Calculated maximum shift of a host atom and defect formation energy of indium vacancies

This memo reports the maximum shift of a host atom and defect formation energy of 18 indium vacancies. All values were calculated with MACE-MPA-0+D3(BJ) using MACE.

```json
[
  {"crystal": "InTe", "crystal structure": "R3m", "defect": "In vacancy (site 1 of 2), +1.2% biaxial strain in the (0001) plane, cell of 27 atoms", "max. shift of a host atom (Å)": 1.29, "defect formation energy (eV)": 1.5},
  {"crystal": "In6SbAsP4", "crystal structure": "C222", "defect": "In vacancy (next to 1 As, 2 P and 1 Sb), cell of 23 atoms", "max. shift of a host atom (Å)": 2.21, "defect formation energy (eV)": 2.1},
  {"crystal": "Ga3InSe4", "crystal structure": "P2_1/m", "defect": "In vacancy, cell of 31 atoms", "max. shift of a host atom (Å)": 1.38, "defect formation energy (eV)": 2.1},
  {"crystal": "InSe", "crystal structure": "P6_3/mmc", "defect": "In vacancy, +1.5% biaxial strain in the (0001) plane, cell of 31 atoms", "max. shift of a host atom (Å)": 1.36, "defect formation energy (eV)": 2.2},
  {"crystal": "AlInSbP", "crystal structure": "R3m", "defect": "In vacancy, cell of 27 atoms", "max. shift of a host atom (Å)": 0.49, "defect formation energy (eV)": 2.2},
  {"crystal": "Al2InAs3", "crystal structure": "P3m1", "defect": "In vacancy, cell of 23 atoms", "max. shift of a host atom (Å)": 0.48, "defect formation energy (eV)": 2.3},
  {"crystal": "GaIn4As5", "crystal structure": "R3m", "defect": "In vacancy (site 2 of 4), cell of 29 atoms", "max. shift of a host atom (Å)": 0.43, "defect formation energy (eV)": 2.3},
  {"crystal": "GaIn3P4", "crystal structure": "Cm", "defect": "In vacancy (site 2 of 3), cell of 31 atoms", "max. shift of a host atom (Å)": 0.33, "defect formation energy (eV)": 2.6},
  {"crystal": "InS", "crystal structure": "P-6m2", "defect": "In vacancy (site 1 of 2), cell of 31 atoms", "max. shift of a host atom (Å)": 1.51, "defect formation energy (eV)": 2.7},
  {"crystal": "AlGaIn2P4", "crystal structure": "I-4", "defect": "In vacancy (site 1 of 2), cell of 31 atoms", "max. shift of a host atom (Å)": 0.24, "defect formation energy (eV)": 2.9},
  {"crystal": "Sc3InN4", "crystal structure": "R-3m", "defect": "In vacancy, cell of 31 atoms", "max. shift of a host atom (Å)": 0.10, "defect formation energy (eV)": 2.9},
  {"crystal": "GaInS2", "crystal structure": "P6_3mc", "defect": "In vacancy, +1.5% biaxial strain in the (0001) plane, cell of 31 atoms", "max. shift of a host atom (Å)": 1.40, "defect formation energy (eV)": 2.9},
  {"crystal": "In2O3", "crystal structure": "Ia-3", "defect": "In vacancy (site 1 of 2), cell of 39 atoms", "max. shift of a host atom (Å)": 0.31, "defect formation energy (eV)": 3.6},
  {"crystal": "InN", "crystal structure": "wurtzite", "defect": "In vacancy, cell of 35 atoms", "max. shift of a host atom (Å)": 0.14, "defect formation energy (eV)": 4.8},
  {"crystal": "InCuO2", "crystal structure": "P6_3/mmc", "defect": "In vacancy, cell of 31 atoms", "max. shift of a host atom (Å)": 0.15, "defect formation energy (eV)": 5.4},
  {"crystal": "In2Ge2O7", "crystal structure": "Fd-3m", "defect": "In vacancy, cell of 43 atoms", "max. shift of a host atom (Å)": 0.13, "defect formation energy (eV)": 7.3},
  {"crystal": "GaInO3", "crystal structure": "R3c", "defect": "In vacancy, cell of 39 atoms", "max. shift of a host atom (Å)": 0.18, "defect formation energy (eV)": 7.8},
  {"crystal": "ZnIn4CdO8", "crystal structure": "F-43m", "defect": "In vacancy, cell of 27 atoms", "max. shift of a host atom (Å)": 0.21, "defect formation energy (eV)": 8.2}
]
```

The largest maximum shift of a host atom in the table belongs to the In vacancy in In6SbAsP4 (2.21 Å). The smallest belongs to the In vacancy in Sc3InN4 (0.10 Å). The data indicate that maximum shift of a host atom and defect formation energy tend to move in opposite directions. A larger maximum shift of a host atom is mostly accompanied by a lower defect formation energy. One exception is the In vacancy in ZnIn4CdO8, compared with the In vacancy in Sc3InN4. Although the maximum shift of a host atom of the In vacancy in ZnIn4CdO8 is larger (0.21 Å against 0.10 Å), its defect formation energy (8.2 eV) is higher than that of the In vacancy in Sc3InN4 (2.9 eV). The 5 crystals that contain oxygen have a mean maximum shift of a host atom of 0.20 Å, compared with 0.87 Å for the remaining crystals.

All defects considered are neutral. Their energies are given for atoms exchanged with the pure elements.